**Calculated minimum direct gap and mean nearest-neighbour distance of crystals that contain carbon**

In VASP 6.6.1, with PBE, the minimum direct gap and mean nearest-neighbour distance were calculated for 14 crystals that contain carbon, and the table reports the results.

```
crystal    structure  minimum direct gap (eV)  mean nearest-neighbour distance (Å)
SiCO4           F222                     6.28                                 1.46
Mg4CBr4       I4/mmm                     0.89                                 2.59
SiCO4            I-4                     7.14                                 1.44
Si2SnCO8        Pmmm                     0.32                                 1.75
LuZnAlC2       P-4m2                     1.04                                 2.20
Al2CO          P-6m2                     1.76                                 2.01
NaLiC2          Imm2                     3.54                                 1.82
Ge2CO6            C2                     3.58                                 1.56
TiSiC2         P-4m2                     0.43                                 1.95
Li2CN2        I4/mmm                     3.75                                 1.57
CaH2CClO3       C2/m                     3.66                                 1.42
MgSnC2N4        C2/m                     1.12                                 1.52
SnC             P3m1                     0.68                                 2.20
Li2Se3C         C2/m                     0.33                                 2.14
```

At 7.14 eV, the minimum direct gap of SiCO4 (I-4) is the largest in the set. That of Si2SnCO8, 0.32 eV, is the smallest. Taken over the whole table, a smaller minimum direct gap is mostly found together with a larger mean nearest-neighbour distance.

Compare LuZnAlC2 and Si2SnCO8. Although the mean nearest-neighbour distance of LuZnAlC2 is larger (2.20 Å against 1.75 Å), its minimum direct gap (1.04 eV) is larger than the 0.32 eV of Si2SnCO8. Consider SiCO4 (I-4) and CaH2CClO3: the mean nearest-neighbour distances are nearly equal, 1.44 Å and 1.42 Å, but the minimum direct gaps are 7.14 eV and 3.66 eV.